# Formation energy, band gap, mean nearest-neighbour distance and bulk modulus of crystals that contain magnesium from calculation

We calculated the formation energy, band gap, mean nearest-neighbour distance and bulk modulus of 7 crystals that contain magnesium with PBE, using VASP, and collect the results in the table below.

```
crystal	structure	formation energy (eV/atom)	band gap (eV)	mean nearest-neighbour distance (Å)	bulk modulus (GPa)
Mg4ZnO5	I4/m	-2.4474	3.1	2.11	155
Mg4ZnO5	C2/m	-2.4461	3.3	2.12	154
MgS2	R-3m	-0.8376	1.0	2.27	58
MgCd3O4	Pm-3m	-1.3522	0.0	2.35	129
Mg2ZnS3	P3m1	-1.2029	2.5	2.41	60
MgCuP	Pnma	-0.4466	0.0	2.47	94
Mg4PCl5	P-62m	-1.4816	2.6	2.51	33
```

The highest formation energy in the table belongs to MgCuP (-0.4466 eV/atom) and the lowest formation energy to Mg4ZnO5 (I4/m) (-2.4474 eV/atom). The band gap and the formation energy are inversely correlated: where the band gap is larger, the formation energy is usually lower. For MgS2 and MgCd3O4 the trend is reversed: MgS2 has the larger band gap of the two (1.0 eV against 0.0 eV), while its formation energy is higher (-0.8376 eV/atom against -1.3522 eV/atom).